Volume per atom, minimum optical phonon frequency and maximum zone-centre phonon frequency without LO shift across crystals of two elements

Calculations with PBEsol in VASP 6.6.1 gave the volume per atom, minimum optical phonon frequency and maximum zone-centre phonon frequency without LO shift listed here. The table holds 10 crystals of two elements.

```
crystal	volume per atom (Å³)	min. optical phonon at Γ (cm⁻¹)	max. phonon at Γ, no LO shift (cm⁻¹)
AlRe2 (I4/mmm)	14.1	206.63	349
TiAl (I4_1/amd)	16.0	201.92	348
Nb2Mo3 (C2/m)	16.1	157.66	256
PdP2 (C2/c)	16.4	117.94	458
Si5C (P3m1)	16.6	95.74	720
RuSe2 (Pa-3)	17.3	134.97	283
Mg3Zn (Cu3Au type)	19.7	120.46	282
CaGa (Cmcm)	24.8	110.19	217
Sn3Sb2 (P-3m1)	29.8	39.01	123
LaAl6 (Pm-3m)	31.2	-100.02	587
```

Minimum optical phonon frequency and volume per atom tend to move in opposite directions. Where the minimum optical phonon frequency is higher, the volume per atom is usually smaller. The tendency does not hold for RuSe2 and PdP2. The minimum optical phonon frequency is 134.97 cm⁻¹ for RuSe2 and 117.94 cm⁻¹ for PdP2. The volume per atom is 17.3 Å³ for RuSe2 and 16.4 Å³ for PdP2, so larger for RuSe2. The largest volume per atom in the table belongs to LaAl6. The smallest belongs to AlRe2. Read the negative entries in this table as imaginary frequencies. An imaginary frequency means that the structure is not stable in this form.